# Crystals with the zinc-blende structure: minimum direct gaps

This table brings together 8 crystals with the zinc-blende structure and reports their minimum direct gaps, which we compute with mBJ in VASP 6.6.1. A prior relaxation with PBE supplies the crystal structures for these calculations. The mean atomic mass does not come from the calculations but follows directly from the formula.

```
crystal  mean atomic mass (u)  minimum direct gap (eV)
SiC                        20                    5.507
AlN                        20                    5.116
BP                         21                    4.259
GaN                        42                    2.705
AlAs                       51                    2.660
SnC                        65                    1.128
ZnSe                       72                    2.648
ZnTe                       96                    2.347
```

The minimum direct gap ranges from 1.128 eV for SnC to 5.507 eV for SiC. The table shows a tendency for the mean atomic mass to decrease as the minimum direct gap increases. One exception involves ZnSe and SnC. Although ZnSe has the larger minimum direct gap, with 2.648 eV against 1.128 eV, its mean atomic mass of 72 u is higher than that of SnC, 65 u.